Calculated degree of spin polarisation near the Fermi level, Fermi velocity and maximum atomic spin moment for crystals of three elements

The table below lists the degree of spin polarisation near the Fermi level, Fermi velocity and maximum atomic spin moment of 11 crystals of three elements, all calculated with PBEsol in VASP.

| crystal | degree of spin polarisation (%) | mean Fermi velocity (×10⁵ m/s) | max. spin moment of an atom (μB) |
|---|---|---|---|
| LiTbSi (half-Heusler) | 96 | 0.227 | 5.798 |
| MnNiPd2 (Pmm2) | 5 | 2.246 | 3.511 |
| Co2CuPt (Pmmm) | 70 | 2.710 | 1.690 |
| Li2TiAu (P4/mmm) | 2 | 2.977 | 1.072 |
| TiVFe2 (P4/mmm) | 59 | 2.492 | 0.511 |
| VNiP (half-Heusler) | 57 | 1.823 | 1.462 |
| CrNiTe2 (P-3m1) | 35 | 3.908 | 2.811 |
| LiFeSe2 (R-3m) | 97 | 1.162 | 0.941 |
| KVO2 (P4/mmm) | 100 | 1.852 | 2.058 |
| ScVHg (I4mm) | 23 | 2.426 | 0.604 |
| LaMnAg2 (P4/mmm) | 20 | 4.095 | 3.891 |

The degree of spin polarisation near the Fermi level does not appear to follow the maximum atomic spin moment in any clear way for this set of crystals.